Each row is one of 18 crystals of space group Cc that contain sulfur. The columns hold the volume per atom and lattice parameter c. We calculated them in the unnamed code with r2SCAN.

```json
[
  {"crystal": "CdAg2SnTe3S", "volume per atom (Å³)": 31.3, "c (Å)": 8.935},
  {"crystal": "Ag2HgSnTe3S", "volume per atom (Å³)": 31.5, "c (Å)": 8.927},
  {"crystal": "In2SeS2", "volume per atom (Å³)": 27.5, "c (Å)": 7.484},
  {"crystal": "Cd3Se2S", "volume per atom (Å³)": 27.6, "c (Å)": 7.402},
  {"crystal": "GaInTeS2", "volume per atom (Å³)": 29.1, "c (Å)": 7.229},
  {"crystal": "Ga2TeSeS", "volume per atom (Å³)": 27.6, "c (Å)": 7.216},
  {"crystal": "Al2TeSeS", "volume per atom (Å³)": 27.3, "c (Å)": 7.202},
  {"crystal": "AlGaTeS2", "volume per atom (Å³)": 25.9, "c (Å)": 7.156},
  {"crystal": "Al2S3", "volume per atom (Å³)": 21.9, "c (Å)": 7.036},
  {"crystal": "Mg2CdS3", "volume per atom (Å³)": 23.5, "c (Å)": 7.021},
  {"crystal": "InCuSeS", "volume per atom (Å³)": 22.8, "c (Å)": 6.960},
  {"crystal": "MgZnSeS", "volume per atom (Å³)": 22.7, "c (Å)": 6.895},
  {"crystal": "ScBSO2", "volume per atom (Å³)": 12.4, "c (Å)": 6.882},
  {"crystal": "GaCuTeS", "volume per atom (Å³)": 22.6, "c (Å)": 6.854},
  {"crystal": "GaCdCuS3", "volume per atom (Å³)": 20.7, "c (Å)": 6.746},
  {"crystal": "Cu2SnS3", "volume per atom (Å³)": 20.0, "c (Å)": 6.664},
  {"crystal": "ScBS2O", "volume per atom (Å³)": 14.9, "c (Å)": 6.556},
  {"crystal": "Li2GeS3", "volume per atom (Å³)": 20.3, "c (Å)": 6.420}
]
```

Compare the lattice parameter c with the volume per atom. On the whole, a larger lattice parameter c comes with a larger volume per atom. Compare ScBSO2 with Li2GeS3. The lattice parameter c is 6.882 Å for ScBSO2 and 6.420 Å for Li2GeS3. By the tendency, you would expect the opposite of what we find: the volume per atom of ScBSO2 is smaller, 12.4 Å³ against 20.3 Å³. Ag2HgSnTe3S has the largest volume per atom in the table, at 31.5 Å³. ScBSO2 has the smallest volume per atom, at 12.4 Å³. The mean volume per atom is 27.9 Å³ for the 7 crystals that contain tellurium. It is 21.3 Å³ for all the others. Compare ScBSO2 with GaCuTeS. The lattice parameter c is almost equal (6.882 Å and 6.854 Å). The volume per atom is not: 12.4 Å³ for ScBSO2, 22.6 Å³ for GaCuTeS.